This section records the maximum shift of a host atom, outward shift of the neighbours and defect formation energy calculated for 13 point defects in crystals that contain gallium. All values came from SevenNet-l3i5+D3(BJ) calculations carried out in SevenNet.

```json
[
  {"crystal": "GaBP2", "crystal structure": "R3m", "defect": "Ga-on-B antisite, cell of 28 atoms", "max. shift of a host atom (Å)": 0.346, "mean outward shift of neighbours (Å)": 0.3, "defect formation energy (eV)": -1.06},
  {"crystal": "AlGaSbP", "crystal structure": "Cm", "defect": "P-on-Sb antisite, −1.5% biaxial strain in the (10-10) plane, cell of 36 atoms", "max. shift of a host atom (Å)": 0.248, "mean outward shift of neighbours (Å)": -0.2, "defect formation energy (eV)": -0.85},
  {"crystal": "Ga2TeSe", "crystal structure": "P6_3mc", "defect": "Se-on-Te antisite, cell of 32 atoms", "max. shift of a host atom (Å)": 0.074, "mean outward shift of neighbours (Å)": -0.1, "defect formation energy (eV)": -0.59},
  {"crystal": "Al4GaAs2P3", "crystal structure": "R3m", "defect": "P-on-As antisite (next to 1 Al and 3 Ga), cell of 30 atoms", "max. shift of a host atom (Å)": 0.093, "mean outward shift of neighbours (Å)": -0.1, "defect formation energy (eV)": -0.26},
  {"crystal": "GaIn3Se4", "crystal structure": "P3m1", "defect": "Ga vacancy, cell of 31 atoms", "max. shift of a host atom (Å)": 1.282, "mean outward shift of neighbours (Å)": -0.6, "defect formation energy (eV)": 1.48},
  {"crystal": "Ga2AsP", "crystal structure": "R3m", "defect": "Ga-on-P antisite (site 2 of 2), cell of 32 atoms", "max. shift of a host atom (Å)": 0.034, "mean outward shift of neighbours (Å)": 0.0, "defect formation energy (eV)": 1.51},
  {"crystal": "GaIn3Se2S2", "crystal structure": "R3m", "defect": "S vacancy (site 2 of 2), cell of 31 atoms", "max. shift of a host atom (Å)": 0.143, "mean outward shift of neighbours (Å)": -0.1, "defect formation energy (eV)": 2.00},
  {"crystal": "GaAs", "crystal structure": "zinc blende", "defect": "Ga vacancy, cell of 31 atoms", "max. shift of a host atom (Å)": 0.305, "mean outward shift of neighbours (Å)": -0.3, "defect formation energy (eV)": 2.12},
  {"crystal": "Ga3InTe2Se2", "crystal structure": "P3m1", "defect": "Te vacancy (site 1 of 2), cell of 31 atoms", "max. shift of a host atom (Å)": 0.378, "mean outward shift of neighbours (Å)": -0.4, "defect formation energy (eV)": 2.17},
  {"crystal": "Ga3InSe4", "crystal structure": "P3m1", "defect": "Se vacancy (site 2 of 4), cell of 31 atoms", "max. shift of a host atom (Å)": 0.311, "mean outward shift of neighbours (Å)": 0.3, "defect formation energy (eV)": 2.48},
  {"crystal": "GaAlP2", "crystal structure": "P-4m2", "defect": "Ga vacancy, cell of 31 atoms", "max. shift of a host atom (Å)": 0.247, "mean outward shift of neighbours (Å)": -0.2, "defect formation energy (eV)": 3.24},
  {"crystal": "GaInCu2O4", "crystal structure": "Pmma", "defect": "In vacancy, cell of 31 atoms", "max. shift of a host atom (Å)": 0.087, "mean outward shift of neighbours (Å)": 0.0, "defect formation energy (eV)": 5.63},
  {"crystal": "AlGaIn3N5", "crystal structure": "R3m", "defect": "In vacancy (site 2 of 3), cell of 29 atoms", "max. shift of a host atom (Å)": 0.140, "mean outward shift of neighbours (Å)": 0.0, "defect formation energy (eV)": 6.33}
]
```

The defect formation energy ranged from −1.06 eV for the Ga-on-B antisite in GaBP2 to 6.33 eV for the In vacancy in AlGaIn3N5. The defect formation energy and the maximum shift of a host atom did not appear to be related in any clear way for these crystals. The 6 crystals that contain indium had a mean defect formation energy of 3.35 eV, compared with 0.59 eV for the others. Defect energies were computed for neutral defects, with atoms exchanged against the pure elements.